Data on crystals of space group P3m1 that contain selenium: band gap, maximum zone-centre phonon frequency without LO shift and lattice parameter a

The table lists the band gap, maximum zone-centre phonon frequency without LO shift and lattice parameter a of 10 crystals of space group P3m1 that contain selenium, calculated with PBE in the unnamed plane-wave code.

\begin{tabular}{lrrr}
\hline
crystal & band gap (eV) & max. phonon at Γ, no LO shift (cm⁻¹) & a (Å) \\
\hline
Mg2Pb2TeSe3 & 1.519 & 277.0 & 4.5083 \\
Hg6TeSe4S & 0.000 & 229.2 & 4.4387 \\
Cd6TeSe4S & 0.000 & 259.4 & 4.3992 \\
CdSn2Te2Se & 0.000 & 132.8 & 4.3969 \\
ZnHgTeSe & 0.000 & 163.3 & 4.3638 \\
ZnSn2Te2Se & 0.240 & 173.2 & 4.3255 \\
ZnCdSe2 & 0.609 & 222.9 & 4.2055 \\
Zn6TeSe4S & 0.337 & 299.9 & 4.0693 \\
ZrZnSeC & 0.630 & 719.1 & 3.7880 \\
CaTiSeO2 & 0.662 & 598.1 & 3.6302 \\
\hline
\end{tabular}

Across the table, the maximum zone-centre phonon frequency without LO shift tends to be higher in crystals whose band gap is larger. The tendency does not hold for ZnSn2Te2Se and Cd6TeSe4S. Although the band gap of ZnSn2Te2Se, 0.240 eV, is larger than that of Cd6TeSe4S, 0.000 eV, its maximum zone-centre phonon frequency without LO shift of 173.2 cm⁻¹ is lower than the 259.4 cm⁻¹ of Cd6TeSe4S. In Zn6TeSe4S 299.9 cm⁻¹, Cd6TeSe4S 259.4 cm⁻¹, Hg6TeSe4S 229.2 cm⁻¹, only one element changes, down its group, and the maximum zone-centre phonon frequency without LO shift drops with every step.